**Crystals that contain lithium compared by transverse speed of sound, longitudinal speed of sound, formation energy and effective electron mass**

This table holds transverse speed of sound, longitudinal speed of sound, formation energy and effective electron mass for 7 crystals that contain lithium. The values come from PBE calculations in VASP 6.6.1.

| crystal | structure | transverse speed of sound (km/s) | longitudinal speed of sound (km/s) | formation energy (eV/atom) | electron mass (mₑ) |
|---|---|---|---|---|---|
| NaLi4Ag3S4 | P-43m | 2.1 | 4.27 | -0.79 | 0.202 |
| KNaLi2Se2 | P4mm | 2.2 | 3.86 | -1.18 | 0.259 |
| LiAlC | P6_3/mmc | 4.8 | 8.06 | 0.02 | 0.294 |
| Li3LaAsP | P3m1 | 3.2 | 5.26 | -1.03 | 0.298 |
| NaLi2Ga3Se3S3 | P31m | 2.1 | 4.21 | -0.77 | 0.420 |
| Li2TaNbO6 | P4/m | 4.2 | 7.12 | -2.57 | 0.458 |
| LiNbTeO6 | R3 | 4.3 | 6.75 | -1.84 | 0.662 |

Where the transverse speed of sound is higher, the longitudinal speed of sound is mostly higher as well. Compare KNaLi2Se2 and NaLi4Ag3S4: the transverse speed of sound is 2.2 km/s against 2.1 km/s, the longitudinal speed of sound 3.86 km/s against 4.27 km/s, so KNaLi2Se2 combines a higher transverse speed of sound with a longitudinal speed of sound that is lower.